**Transverse speed of sound and longitudinal speed of sound of crystals of space group P-43m**

Below are the transverse speed of sound and longitudinal speed of sound of 14 crystals of space group P-43m. They were calculated with PBEsol. The program was VASP 6.6.1.

<table>
<tr><th>crystal</th><th>transverse speed of sound (km/s)</th><th>longitudinal speed of sound (km/s)</th></tr>
<tr><td>Li4Zn4PN3</td><td>3.584</td><td>6.29</td></tr>
<tr><td>Li4ZnCd3As4</td><td>2.576</td><td>4.39</td></tr>
<tr><td>In4As3N</td><td>2.068</td><td>4.13</td></tr>
<tr><td>Ga3InAs4</td><td>2.587</td><td>4.55</td></tr>
<tr><td>Si7Sn</td><td>4.142</td><td>7.11</td></tr>
<tr><td>ZnHg3Se4</td><td>1.492</td><td>3.20</td></tr>
<tr><td>BeCd3Te4</td><td>1.755</td><td>3.46</td></tr>
<tr><td>SrLiIn3P4</td><td>1.826</td><td>4.19</td></tr>
<tr><td>Mg3ZnTe4</td><td>1.800</td><td>3.70</td></tr>
<tr><td>Nb4FeRu3Sb4</td><td>2.863</td><td>5.60</td></tr>
<tr><td>Mg3Ag2Te4</td><td>1.472</td><td>3.37</td></tr>
<tr><td>In4P3N</td><td>2.502</td><td>4.82</td></tr>
<tr><td>In4Sb3N</td><td>1.185</td><td>3.28</td></tr>
<tr><td>HfTi3Ni4Sn4</td><td>3.026</td><td>5.37</td></tr>
</table>

No crystal in the table has a transverse speed of sound above that of Si7Sn, which is 4.142 km/s. None has a transverse speed of sound below that of In4Sb3N, which is 1.185 km/s. Crystals with a higher longitudinal speed of sound mostly have a higher transverse speed of sound as well.

SrLiIn3P4 and In4As3N go against this tendency. The longitudinal speed of sound of SrLiIn3P4 is higher, at 4.19 km/s against 4.13 km/s. Yet its transverse speed of sound is lower, at 1.826 km/s against 2.068 km/s. Take In4P3N 2.502 km/s, In4As3N 2.068 km/s, In4Sb3N 1.185 km/s. These crystals differ in one element only, which moves down its group. The transverse speed of sound falls every time. Of the crystals in the table, 3 contain tellurium. For these, the transverse speed of sound averages 1.676 km/s. For the rest, it averages 2.532 km/s.